### Calculated maximum atomic spin moment and gap between filled and empty levels of nitrogen-doped crystals

For 8 nitrogen-doped crystals, the table gives the maximum atomic spin moment and gap between filled and empty levels as calculated with LDA in CP2K. Before these calculations, the crystal structures are relaxed with PBEsol.

| crystal | crystal structure | defect | max. spin moment of an atom (μB) | gap between filled and empty levels (eV) |
|---|---|---|---|---|
| MgZnO2 | C2/m | N-doped, cell of 32 atoms | 0.4 | 0.00 |
| VTlO3 | Pbcm | N-doped, cell of 40 atoms | 0.5 | 0.32 |
| Mg4ZnO5 | R-3m | N-doped, cell of 40 atoms | 0.6 | 0.00 |
| MgZnCdO3 | P3m1 | N-doped, cell of 36 atoms | 0.7 | 0.00 |
| CdSO4 | Pmn2_1 | N-doped, cell of 24 atoms | 0.8 | 0.42 |
| Al3GaO6 | Cm | N-doped, cell of 30 atoms | 0.9 | 0.89 |
| SiSn3O8 | Cmmm | N-doped, cell of 24 atoms | 0.9 | 0.84 |
| SnO2 | P4_2/mnm | N-doped, cell of 24 atoms | 0.9 | 0.71 |

Separating the 3 crystals that contain zinc from the rest gives mean values of maximum atomic spin moment of 0.6 μB and 0.8 μB, respectively. The maximum atomic spin moment and the gap between filled and empty levels follow a common tendency, with a larger maximum atomic spin moment generally going with a larger gap between filled and empty levels. The tendency does not hold for N-doped MgZnCdO3 and N-doped VTlO3. With a maximum atomic spin moment of 0.7 μB, N-doped MgZnCdO3 exceeds N-doped VTlO3 (0.5 μB) in this respect, but its gap between filled and empty levels of 0.00 eV is smaller than that of N-doped VTlO3, which is 0.32 eV.